The table lists maximum zone-centre phonon frequency without LO shift, Poisson's ratio, bulk modulus and mean nearest-neighbour distance for 19 crystals that contain silicon. All values were calculated with MACE-MPA-0 in MACE.

```
crystal	max. phonon at Γ, no LO shift (cm⁻¹)	Poisson's ratio	bulk modulus (GPa)	mean nearest-neighbour distance (Å)
Zr2Ti2SiGe (P4mm)	341.3	0.3047	117.46	2.6252
Co3Ir2Si10 (C2/m)	372.7	0.3867	177.80	2.3247
TaSiP (P4/nmm)	308.2	0.2479	154.33	2.5497
SiSnSb2 (P4/mmm)	103.2	0.4322	57.52	3.0776
Ti3IrSi4 (Pm)	372.2	0.3113	142.41	2.4580
LiInSi2O6 (Pmm2)	875.0	0.3069	133.99	1.7860
TiNbSi2Ge2 (C2)	351.6	0.2342	172.66	2.6156
Si11Ge (P3m1)	414.7	0.2454	84.77	2.3688
Co5NiSi3 (Amm2)	445.9	0.3458	206.21	2.2772
CoNiIrSi6 (Imm2)	381.8	0.3779	170.55	2.3420
SiGeS4 (P2_1)	454.8	0.2612	24.88	2.1657
Ti2CoPdSi4 (Pm)	338.1	0.3370	129.42	2.3626
Si2GeSnO8 (Immm)	873.6	0.2519	232.97	1.8427
Mn3Si (Pm-3n)	290.9	0.2290	158.12	2.2980
Zr2Ni2SiGe3 (Pm)	323.2	0.3326	118.19	2.4849
Ta2Nb2SiC3 (R3m)	612.3	0.3227	236.80	2.2654
TiTaSi2 (P-6m2)	232.9	0.3736	122.19	2.6351
Si3GeSn2 (P3m1)	378.9	0.3266	67.33	2.4505
Si2Sn (I-4m2)	370.8	0.3172	71.10	2.5064
```

The mean nearest-neighbour distance ranges from 1.7860 Å for LiInSi2O6 to 3.0776 Å for SiSnSb2. Where the maximum zone-centre phonon frequency without LO shift is higher, the mean nearest-neighbour distance is usually smaller. Compare Ti3IrSi4 with Mn3Si. The maximum zone-centre phonon frequency without LO shift of Ti3IrSi4 is higher: 372.2 cm⁻¹ against 290.9 cm⁻¹. The mean nearest-neighbour distance of Ti3IrSi4 is larger: 2.4580 Å against 2.2980 Å.